This table lists the Young's modulus and mean nearest-neighbour distance of 11 crystals that contain rubidium. All values were calculated with r2SCAN in the unnamed code.

```
crystal	structure	Young's modulus (GPa)	mean nearest-neighbour distance (Å)
Cs2Rb3KBr6	Cmmm	23.5	3.572
Cs3Rb2Ca2As3	Imm2	29.4	3.435
RbPbI3	cubic perovskite	19.1	3.430
RbMgBi	P4/nmm	31.4	3.262
RbSn2AsBr2	P-6m2	32.0	3.154
RbGe2AsBr2	P-6m2	39.1	2.995
Rb2O	antifluorite	28.0	2.922
Rb2SeBr6	Fm-3m	19.2	2.848
Rb2TaNbO6	P4/mmm	325.8	2.184
Rb3As5O9	P31m	18.9	1.939
RbCOF3	P2_1/c	16.6	1.595
```

We see no clear connection between the mean nearest-neighbour distance and the Young's modulus of these crystals. The highest Young's modulus here is that of Rb2TaNbO6, 325.8 GPa, and the lowest is that of RbCOF3, 16.6 GPa.